## Electron affinity, ionisation energy and minimum direct gap of films with (11-20) faces

Each row of the table is one of 7 films with (11-20) faces, and the columns give the electron affinity, ionisation energy and minimum direct gap. These values were obtained by calculation with r2SCAN in VASP. The geometry of each crystal comes from an earlier relaxation with PBE, a separate method.

<table>
<tr><th>crystal</th><th>crystal structure</th><th>film</th><th>electron affinity (eV)</th><th>ionisation energy (eV)</th><th>minimum direct gap (eV)</th></tr>
<tr><td>Ga2AsN(11-20)</td><td>P3m1</td><td>5.4 Å</td><td>4.543</td><td>5.3</td><td>1.1</td></tr>
<tr><td>B2PN(11-20)</td><td>R3m</td><td>8.7 Å</td><td>4.446</td><td>5.0</td><td>1.3</td></tr>
<tr><td>InAlN2(11-20)</td><td>P3m1</td><td>6.7 Å</td><td>4.153</td><td>5.6</td><td>1.4</td></tr>
<tr><td>Si3Sn(11-20)</td><td>P3m1</td><td>12.2 Å, H-capped</td><td>3.486</td><td>4.6</td><td>1.6</td></tr>
<tr><td>MgTe(11-20)</td><td>wurtzite</td><td>11.5 Å</td><td>2.938</td><td>6.2</td><td>3.2</td></tr>
<tr><td>MgSiN2(11-20)</td><td>P3m1</td><td>7.8 Å</td><td>2.908</td><td>5.0</td><td>2.1</td></tr>
<tr><td>Be3Se2S(11-20)</td><td>–</td><td>11 Å, S at the surface</td><td>2.695</td><td>6.3</td><td>3.6</td></tr>
</table>

There is a tendency here, though not a strict law. A larger minimum direct gap generally goes with a smaller electron affinity. MgTe(11-20) and MgSiN2(11-20) run against this tendency. MgTe(11-20) has the larger minimum direct gap of the two (3.2 eV and 2.1 eV), while its electron affinity is larger (2.938 eV and 2.908 eV). Of all the crystals listed, Be3Se2S(11-20) has the largest minimum direct gap and Ga2AsN(11-20) the smallest minimum direct gap, with 3.6 eV and 1.1 eV. If we take only the crystals that contain nitrogen, there are 4 of them, and their mean minimum direct gap is 1.5 eV. The remaining ones come to 2.8 eV.